**Calculated maximum atomic spin moments of crystals that contain manganese**

Using FLEUR MaX-R8.1 and WC, we obtained the maximum atomic spin moments of 11 crystals that contain manganese, listed in the table that follows. Before the calculations reported here, each structure was relaxed with PBE. The mean atomic mass needs no calculation beyond the formula of each crystal.

```
crystal                    max. spin moment of an atom (μB)  mean atomic mass (u)
Mn3Fe13 (P4/mmm)                                      2.338                  55.7
MnFeNi6 (P4/mmm)                                      3.290                  57.9
MnHgO3 (cubic perovskite)                             2.480                  60.7
Mn2ZnAu (P4/mmm)                                      3.603                  93.1
MnSe (R-3m)                                           4.182                  67.0
MnMoB2 (I4_1md)                                       1.838                  43.1
MnAu (CsCl type)                                      3.919                 126.0
YMn6Sn6 (P6/mmm)                                      2.355                  87.0
Mn6GaAuC2 (P4/mmm)                                    2.836                  62.0
MnZn3 (P4/mmm)                                        2.862                  62.8
MnFe4Ni2 (R-3m)                                       2.488                  56.5
```

At the top end of the maximum atomic spin moment values sits MnSe with 4.182 μB. At the bottom end is MnMoB2 with 1.838 μB. As a rule, though not a strict one, the mean atomic mass increases along with the maximum atomic spin moment. MnFeNi6 and YMn6Sn6 run against this pattern. MnFeNi6 has the larger maximum atomic spin moment (3.290 μB vs. 2.355 μB), and still its mean atomic mass, 57.9 u, is lower than the 87.0 u found for YMn6Sn6. The 3 crystals that contain gold have a mean maximum atomic spin moment of 3.453 μB, compared with 2.729 μB for the rest.